# Elastic constant C44 and Young's modulus: results for crystals that contain mercury

For 13 crystals that contain mercury, we calculated elastic constant C44 and Young's modulus with LDA in VASP. The results are in the table.

| crystal | C44 (GPa) | Young's modulus (GPa) |
|---|---|---|
| Ti3Hg (Cu3Au type) | 71.28 | 147.62 |
| Ag3Hg (Cu3Au type) | 46.53 | 84.67 |
| CaHg (CsCl type) | 34.75 | 65.69 |
| Mg2CdHg2S5 (I-4m2) | 26.07 | 47.57 |
| CdHgS2 (P-4m2) | 25.79 | 47.63 |
| HgS (zinc blende) | 24.98 | 44.33 |
| SrHg (CsCl type) | 24.48 | 49.90 |
| ZnHg3Te4 (P-4m2) | 24.13 | 45.16 |
| HgCdTe2 (P-4m2) | 21.28 | 40.32 |
| ZnHg (P4/mmm) | 16.27 | 23.25 |
| MgHgS2 (R3m) | 14.44 | 46.31 |
| CdHgSeS (R3m) | 13.80 | 43.53 |
| Hg6TeSe3S2 (P3m1) | 12.15 | 39.67 |

The highest Young's modulus is found for Ti3Hg (147.62 GPa), the lowest Young's modulus for ZnHg (23.25 GPa). The Young's modulus and the elastic constant C44 mostly go together: a higher Young's modulus usually means a higher elastic constant C44. Not all crystals follow this. SrHg has a higher Young's modulus than Mg2CdHg2S5, 49.90 GPa against 47.57 GPa. Its elastic constant C44, 24.48 GPa, is still lower than the 26.07 GPa of Mg2CdHg2S5. The same holds for MgHgS2 and HgS. MgHgS2 has a higher Young's modulus than HgS (46.31 GPa and 44.33 GPa). Its elastic constant C44, however, is lower (14.44 GPa and 24.98 GPa).